### Density of states near the Fermi level, change in volume per atom and distance to the site's neighbours calculated for point defects in crystals that contain aluminium

For this part of the report, 11 point defects in crystals that contain aluminium were calculated with PBE in GPAW, and their density of states near the Fermi level, change in volume per atom and distance to the site's neighbours are given in the table.

```json
[
  {"crystal": "CaAl2", "crystal structure": "cubic Laves", "defect": "25% La", "DOS within 0.4 eV of the Fermi level (states/eV per atom)": 0.529, "change in volume (%)": 1.35, "mean distance to neighbours (Å)": 3.3811},
  {"crystal": "BaHfAl4", "crystal structure": "F-43m", "defect": "Zr-doped, cell of 24 atoms", "DOS within 0.4 eV of the Fermi level (states/eV per atom)": 0.610, "change in volume (%)": 0.19, "mean distance to neighbours (Å)": 3.3515},
  {"crystal": "Li3Al2", "crystal structure": "R-3m", "defect": "Pb-doped, cell of 35 atoms", "DOS within 0.4 eV of the Fermi level (states/eV per atom)": 0.187, "change in volume (%)": 1.98, "mean distance to neighbours (Å)": 3.0299},
  {"crystal": "Ti2AlW2C3", "crystal structure": "P3m1", "defect": "25% Ge", "DOS within 0.4 eV of the Fermi level (states/eV per atom)": 0.327, "change in volume (%)": -0.37, "mean distance to neighbours (Å)": 2.9136},
  {"crystal": "Al2NiRu", "crystal structure": "P4mm", "defect": "16.7% Sn", "DOS within 0.4 eV of the Fermi level (states/eV per atom)": 0.479, "change in volume (%)": 4.55, "mean distance to neighbours (Å)": 2.8697},
  {"crystal": "TiAlAs", "crystal structure": "Fdd2", "defect": "Ta-doped, +2.4% biaxial strain in the (001) plane, cell of 24 atoms", "DOS within 0.4 eV of the Fermi level (states/eV per atom)": 0.348, "change in volume (%)": 0.01, "mean distance to neighbours (Å)": 2.8429},
  {"crystal": "AlAg", "crystal structure": "WC type", "defect": "12.5% Pd", "DOS within 0.4 eV of the Fermi level (states/eV per atom)": 0.266, "change in volume (%)": -1.78, "mean distance to neighbours (Å)": 2.8403},
  {"crystal": "Ti2Al3Cu", "crystal structure": "Cm", "defect": "16.7% Zn", "DOS within 0.4 eV of the Fermi level (states/eV per atom)": 0.782, "change in volume (%)": -0.57, "mean distance to neighbours (Å)": 2.7900},
  {"crystal": "HfAl2", "crystal structure": "cubic Laves", "defect": "25% Au", "DOS within 0.4 eV of the Fermi level (states/eV per atom)": 0.639, "change in volume (%)": 1.02, "mean distance to neighbours (Å)": 2.6375},
  {"crystal": "ZrAlB4", "crystal structure": "Pmmm", "defect": "25% Cd, +1% biaxial strain in the (001) plane", "DOS within 0.4 eV of the Fermi level (states/eV per atom)": 0.165, "change in volume (%)": 0.80, "mean distance to neighbours (Å)": 2.5509},
  {"crystal": "MgAl3B8", "crystal structure": "P6/mmm", "defect": "12.5% C", "DOS within 0.4 eV of the Fermi level (states/eV per atom)": 0.142, "change in volume (%)": 3.21, "mean distance to neighbours (Å)": 1.7467}
]
```

No clear relation between change in volume per atom and density of states near the Fermi level could be seen in this table. Splitting the table into the 3 crystals that contain titanium and the rest gave a mean change in volume per atom of −0.31 % for the first group and 1.42 % for the second. Of all the crystals in the table, Al2NiRu with 16.7% Sn had the largest change in volume per atom (4.55 %), and AlAg with 12.5% Pd had the smallest change in volume per atom (−1.78 %).